Crystals of space group P6_3mc that contain antimony, calculated minimum direct gaps

Listed below are 6 crystals of space group P6_3mc that contain antimony with their minimum direct gaps, as computed with HSE06@PBE in GPAW 26.7.0. Before these calculations, the structures had been relaxed with PBEsol. The mean atomic mass is determined by the formula and requires no calculation.

\begin{tabular}{lrr}
\hline
crystal & mean atomic mass (u) & minimum direct gap (eV) \\
\hline
KSnSb & 93.2 & 0.7 \\
AlGa2Sb3 & 88.6 & 0.9 \\
LiZnSb & 64.7 & 1.0 \\
KZnSb & 75.4 & 1.0 \\
KBeSb & 56.6 & 1.2 \\
LiBeSb & 45.9 & 1.7 \\
\hline
\end{tabular}

The table shows a tendency for the minimum direct gap and the mean atomic mass to vary in opposite directions. The minimum direct gap is largest for LiBeSb, at 1.7 eV, and smallest for KSnSb, at 0.7 eV.